Lattice parameter b and lattice parameter c for a set of crystals of space group C2 that contain germanium

For 7 crystals of space group C2 that contain germanium, the lattice parameter b and lattice parameter c were calculated with r2SCAN+rVV10, using the unnamed plane-wave code, and are given in the following table. The column of mean atomic masses does not derive from the calculations. It follows from the composition given by the formula.

| crystal | b (Å) | c (Å) | mean atomic mass (u) |
|---|---|---|---|
| Cd2Ge2AsP3 | 5.7731 | 5.815 | 67.2 |
| Li4GeCO6 | 5.3050 | 5.593 | 17.4 |
| ZrPdSi2Ge2 | 8.2589 | 5.265 | 66.5 |
| ZrPtSi2Ge2 | 8.1573 | 5.262 | 81.3 |
| ZrRuSi2Ge2 | 8.4863 | 5.070 | 65.6 |
| ZrNiSi2Ge2 | 8.2739 | 5.066 | 58.6 |
| ZrCoSi2Ge2 | 8.3201 | 5.029 | 58.6 |

Of all crystals listed, ZrRuSi2Ge2 has the largest lattice parameter b (8.4863 Å) and Li4GeCO6 the smallest (5.3050 Å). The lattice parameter c and the lattice parameter b tend to move in opposite directions across the table. Of Cd2Ge2AsP3 and Li4GeCO6, it is Cd2Ge2AsP3 that has the larger lattice parameter c (5.815 Å, against 5.593 Å for Li4GeCO6). Its lattice parameter b, however, is larger: 5.7731 Å against 5.3050 Å. For ZrNiSi2Ge2 8.2739 Å, ZrPdSi2Ge2 8.2589 Å, ZrPtSi2Ge2 8.1573 Å, in which one element moves down its group, each step brings a decrease in lattice parameter b.